### Calculated refractive index and minimum direct gap for crystals that contain zirconium

This entry records refractive index and minimum direct gap of 7 crystals that contain zirconium. The values were calculated with LDA, using Quantum ESPRESSO 7.5.

```
crystal           structure  long-wavelength refractive index  minimum direct gap (eV)
SrZrO3     cubic perovskite                              2.15                      3.6
CaZrO3                 P3m1                              2.16                      3.7
BaZrO3     cubic perovskite                              2.22                      3.3
ZrO2                 P2_1/c                              2.30                      3.7
Sr2ZrTiO6             Fm-3m                              2.30                      2.5
ZrHfO4                 Pmmn                              2.31                      4.2
ZrBN2Cl               I-4m2                              2.58                      2.9
```

The largest minimum direct gap was found for ZrHfO4, at 4.2 eV. The smallest minimum direct gap was that of Sr2ZrTiO6, at 2.5 eV. The data gave no sign of a clear link between minimum direct gap and refractive index.